Table of distance to the site's neighbours and change in volume per atom, point defects in crystals that contain aluminium

The table lists 10 point defects in crystals that contain aluminium with their distance to the site's neighbours and change in volume per atom, calculated with GAM in VASP.

```
crystal     crystal structure                      defect  mean distance to neighbours (Å)  change in volume (%)
Al5Mo                    R-3c  Hg-doped, cell of 48 atoms                           2.8258                 1.144
Al2Pt            antifluorite  Sn-doped, cell of 48 atoms                           2.7869                 1.429
Al10WMo                  P312  Zn-doped, cell of 36 atoms                           2.7599                 0.104
AlNi                CsCl type  Bi-doped, cell of 32 atoms                           2.7526                 5.582
Al4In4AsP7                 P2  Sn-doped, cell of 32 atoms                           2.7253                 2.773
Mg2AlAgS4               I-42m  Ca-doped, cell of 64 atoms                           2.6788                 1.067
TiAlCu2               Heusler                     12.5% V                           2.6259                -0.229
AlCo2Si2                P-3m1  In-doped, cell of 45 atoms                           2.4406                 1.527
Al6C3N2                  R-3m  Si-doped, cell of 44 atoms                           2.2797                 3.280
AlN               zinc blende  Zn-doped, cell of 54 atoms                           2.0441                 0.865
```

Distance to the site's neighbours: maximum for Hg-doped Al5Mo (2.8258 Å), minimum for Zn-doped AlN (2.0441 Å). No clear relation between the change in volume per atom and the distance to the site's neighbours is seen in this table.